# Crystals of space group R-3m, density and band gap

For 10 crystals of space group R-3m, we calculated the density and band gap with PBEsol+D3, using GPAW. The results are collected in the following table.

```
crystal   density (g/cm³)  band gap (eV)
Al3GaH12              1.5           1.89
NaClF2                2.6           2.82
KClF2                 2.7           3.32
RbClF2                3.5           3.46
GaS                   4.0           1.36
Sb2Te3                6.8           0.00
Sb                    7.0           0.00
Bi2S3                 7.0           0.31
ZnGeN2                7.4           0.80
Bi2Se3                8.0           0.00
```

In most cases, the crystal with the larger band gap has the lower density. RbClF2 and Al3GaH12 go against this tendency. With a band gap of 3.46 eV, RbClF2 is above Al3GaH12 (1.89 eV), while the density of RbClF2, 3.5 g/cm³, is higher than that of Al3GaH12, 1.5 g/cm³.